# Computed minimum direct gaps for crystals of space group Pmm2 that contain oxygen

The table below lists the minimum direct gaps of 16 crystals of space group Pmm2 that contain oxygen, calculated with PBEsol in GPAW. All structures had first been relaxed with a separate method, PBE. You can get the mean atomic mass from the formula alone, without any calculation of the crystal. Some of these crystals exist only on paper, and calculations like these do not show which of them can be made.

| crystal | mean atomic mass (u) | minimum direct gap (eV) |
|---|---|---|
| HfTiGe2O6 | 47 | 2.13 |
| ZrTiSn2O6 | 47 | 2.11 |
| BaCaTi2O6 | 37 | 2.61 |
| Ba2ZrTiO6 | 51 | 2.69 |
| BaSrZr2O6 | 50 | 3.43 |
| Ca2TiSnO6 | 34 | 3.24 |
| Sr2HfTiO6 | 50 | 2.84 |
| Sr2TiSnO6 | 44 | 2.93 |
| Ba2TiSnO6 | 54 | 2.15 |
| BaZr2SnO6 | 53 | 2.98 |
| SrHf2PbO6 | 75 | 3.28 |
| ZrHf2SnO8 | 58 | 2.38 |
| CaTi2PbO6 | 44 | 2.90 |
| TaSn2BiO6 | 72 | 1.86 |
| KLaSn2O6 | 51 | 1.63 |
| ZrWO5 | 51 | 1.80 |

Sorting by minimum direct gap does not sort the crystals by mean atomic mass in any clear way, so the two seem unrelated in this table. The minimum direct gap ranges from 1.63 eV for KLaSn2O6 up to 3.43 eV for BaSrZr2O6.